Mean nearest-neighbour distance, ionisation energy and minimum direct gap for films that contain cadmium: calculated values

For 9 films that contain cadmium, we calculated mean nearest-neighbour distance, ionisation energy and minimum direct gap with r2SCAN+rVV10 as implemented in the unnamed plane-wave code, and the results are collected below.

```
crystal            crystal structure    film  mean nearest-neighbour distance (Å)  ionisation energy (eV)  minimum direct gap (eV)
CdPbTe2(11-20)                  R-3m   9.0 Å                                 2.87                    5.00                    1.275
CdPbSeS(11-20)                   R3m  10.4 Å                                 2.61                    5.38                    2.108
BeCdSn2P4(100)                   I-4  14.2 Å                                 2.31                    4.90                    0.310
MgCdS2(11-20)                   P3m1   8.1 Å                                 2.42                    6.61                    2.976
Ba4CdHgSn2(10-10)               R-3m   3.5 Å                                 3.36                    2.59                    0.569
CdS(11-20)                  wurtzite  10.3 Å                                 2.49                    6.34                    2.153
BeCdTeSe(11-20)                 P3m1  12.5 Å                                 2.36                    5.74                    2.049
CdO(001)                   rock salt  18.8 Å                                 2.34                    5.00                    1.618
CdSO4(100)                    Pmn2_1  13.0 Å                                 1.60                    7.92                    4.092
```

On the whole, the minimum direct gap follows the ionisation energy: a crystal with a higher ionisation energy usually has a larger minimum direct gap. The tendency does not hold for BeCdSn2P4(100) compared with Ba4CdHgSn2(10-10). Although the ionisation energy of BeCdSn2P4(100) is higher, at 4.90 eV against 2.59 eV, its minimum direct gap of 0.310 eV is smaller than the 0.569 eV of Ba4CdHgSn2(10-10). Averaged over the 4 crystals that contain sulfur, the minimum direct gap is 2.832 eV, compared with 1.164 eV for the rest. Of all entries, CdSO4(100) has the largest minimum direct gap, at 4.092 eV, and BeCdSn2P4(100) the smallest, at 0.310 eV.